# Band gap and ionisation energy across a set of films that contain indium

In the following table, 11 films that contain indium are compared by their band gap and ionisation energy. These values come from calculations with LDA in VASP. Before these calculations, the crystal structures were relaxed with PBE, which is another method.

```
crystal            crystal structure    film  band gap (eV)  ionisation energy (eV)
InHO2(110)                    Pmn2_1  13.6 Å            1.3                   6.938
Sc4InN5(001)                    I4/m   6.8 Å            1.1                   4.295
Y2ScInN4(100)                  I-4m2   9.6 Å            1.1                   3.984
InP(110)                 zinc blende  10.5 Å            0.9                   5.366
InAlN2(010)                   Pmc2_1  11.6 Å            0.9                   5.442
GaInSbAs(11-20)                 P3m1   8.7 Å            0.8                   5.085
InAs(110)                zinc blende  10.9 Å            0.5                   5.063
GaInN2(010)                   Pmc2_1  11.8 Å            0.5                   5.463
ScAlInN3(11-20)                 P3m1   9.4 Å            0.4                   4.857
GaIn2SbAs2(11-20)               P3m1   6.6 Å            0.3                   5.038
InSb(110)                zinc blende  14.1 Å            0.3                   4.727
```

Taking only the 3 crystals that contain antimony, the mean band gap comes out as 0.5 eV, compared with 0.8 eV for the remaining ones. In this table, there is no clear relation between the band gap and the ionisation energy.